We start from a table of 10 point defects in crystals that contain nitrogen. The columns give the change in volume per atom, substitution energy and distance to the site's neighbours, which were obtained from PET-OMAD-S calculations run in UPET.

```
crystal     crystal structure                      defect  change in volume (%)  substitution energy (eV)  mean distance to neighbours (Å)
HfTiN2                 P4/mmm  Pb-doped, cell of 32 atoms                   4.0                      7.15                            2.402
Zr3TiN4                P4/mmm   P-doped, cell of 32 atoms                   3.7                      3.54                            2.403
Hf2TiNb3N6               P3m1   S-doped, cell of 48 atoms                   2.2                      2.92                            2.371
Ga3AsPN                  P3m1  Sn-doped, cell of 24 atoms                   1.6                      1.34                            2.560
TaW7N8                     Pm  Bi-doped, cell of 32 atoms                  13.6                      0.98                            2.867
ScInN2                 P4/mmm  Ti-doped, cell of 32 atoms                  -1.0                      0.84                            2.181
NbN                 NiAs type  Ta-doped, cell of 36 atoms                   0.0                      0.06                            2.181
TaNbN2                    P-6  Zr-doped, cell of 36 atoms                   0.5                     -0.59                            2.097
In8As5N3                I-4m2  Se-doped, cell of 32 atoms                   0.4                     -0.88                            2.694
Ga4InN5                   R3m  Si-doped, cell of 30 atoms                  -1.0                     -1.09                            1.805
```

There is a clear tendency here: where the change in volume per atom is larger, the substitution energy is usually higher too. An exception appears with Se-doped In8As5N3 and Ti-doped ScInN2. Although Se-doped In8As5N3 has the larger change in volume per atom (0.4 % against -1.0 %), its substitution energy of -0.88 eV is lower than the 0.84 eV of Ti-doped ScInN2. The 3 crystals that contain titanium have a mean substitution energy of 4.54 eV. For the others, the mean is 0.09 eV.

Each defect is neutral, and any atom added or removed is exchanged with its pure element.